We worked through 11 point defects in crystals that contain lithium in VASP 6.6.1, computing the defect formation energy, density of states near the Fermi level and maximum shift of a host atom of each with PBEsol, and the results went into the table below.

```json
[
  {"crystal": "Li2Si", "crystal structure": "R-3m", "defect": "Li interstitial, cell of 25 atoms", "defect formation energy (eV)": -0.4, "DOS within 0.4 eV of the Fermi level (states/eV per atom)": 0.20, "max. shift of a host atom (Å)": 0.14},
  {"crystal": "NaLiAu2Ge2", "crystal structure": "Imm2", "defect": "Li-on-Na antisite, cell of 24 atoms", "defect formation energy (eV)": -0.3, "DOS within 0.4 eV of the Fermi level (states/eV per atom)": 0.27, "max. shift of a host atom (Å)": 0.13},
  {"crystal": "Li2AlAuAs2", "crystal structure": "R3m", "defect": "Au-on-Al antisite, cell of 24 atoms", "defect formation energy (eV)": 0.1, "DOS within 0.4 eV of the Fermi level (states/eV per atom)": 0.18, "max. shift of a host atom (Å)": 0.24},
  {"crystal": "Li4Pd3Pt3B2", "crystal structure": "P2_1", "defect": "Li-on-Pt antisite (site 1 of 3), cell of 24 atoms", "defect formation energy (eV)": 0.3, "DOS within 0.4 eV of the Fermi level (states/eV per atom)": 0.29, "max. shift of a host atom (Å)": 0.28},
  {"crystal": "Li2AlAg", "crystal structure": "F-43m", "defect": "Ag-on-Al antisite, cell of 32 atoms", "defect formation energy (eV)": 0.3, "DOS within 0.4 eV of the Fermi level (states/eV per atom)": 0.32, "max. shift of a host atom (Å)": 0.11},
  {"crystal": "Li11Mg", "crystal structure": "P-6m2", "defect": "Li vacancy (site 2 of 6), cell of 47 atoms", "defect formation energy (eV)": 0.5, "DOS within 0.4 eV of the Fermi level (states/eV per atom)": 0.46, "max. shift of a host atom (Å)": 0.95},
  {"crystal": "LiAg3", "crystal structure": "P6_3/mmc", "defect": "Li vacancy, cell of 23 atoms", "defect formation energy (eV)": 1.0, "DOS within 0.4 eV of the Fermi level (states/eV per atom)": 0.28, "max. shift of a host atom (Å)": 0.02},
  {"crystal": "Na2Li4HgPb", "crystal structure": "P4/mmm", "defect": "Hg vacancy, cell of 31 atoms", "defect formation energy (eV)": 1.3, "DOS within 0.4 eV of the Fermi level (states/eV per atom)": 0.40, "max. shift of a host atom (Å)": 0.12},
  {"crystal": "Li3Pb", "crystal structure": "Fm-3m", "defect": "Li-on-Pb antisite, cell of 32 atoms", "defect formation energy (eV)": 1.6, "DOS within 0.4 eV of the Fermi level (states/eV per atom)": 0.31, "max. shift of a host atom (Å)": 0.12},
  {"crystal": "Li3Au", "crystal structure": "Fm-3m", "defect": "Au vacancy, cell of 31 atoms", "defect formation energy (eV)": 1.8, "DOS within 0.4 eV of the Fermi level (states/eV per atom)": 0.35, "max. shift of a host atom (Å)": 0.19},
  {"crystal": "LiTiS2", "crystal structure": "P-3m1", "defect": "S vacancy, cell of 35 atoms", "defect formation energy (eV)": 3.2, "DOS within 0.4 eV of the Fermi level (states/eV per atom)": 0.46, "max. shift of a host atom (Å)": 0.34}
]
```

On the whole, defect formation energy and density of states near the Fermi level moved together here. Where the defect formation energy was higher, the density of states near the Fermi level was mostly higher. Take the Li-on-Pb antisite in Li3Pb and the Li vacancy in Li11Mg. The Li-on-Pb antisite in Li3Pb had a higher defect formation energy (1.6 eV vs. 0.5 eV) but a lower density of states near the Fermi level (0.31 states/eV per atom vs. 0.46 states/eV per atom), which went against the trend. Likewise, when we put the Li vacancy in LiAg3 next to the Ag-on-Al antisite in Li2AlAg, the Li vacancy in LiAg3 had the higher defect formation energy at 1.0 eV compared with 0.3 eV, but for density of states near the Fermi level it was the other way round from what the trend suggested, with 0.28 states/eV per atom for the Li vacancy in LiAg3 being lower than 0.32 states/eV per atom for the Ag-on-Al antisite in Li2AlAg.

For the defects, we used neutral charge states and energies relative to the pure elements, with which atoms were exchanged.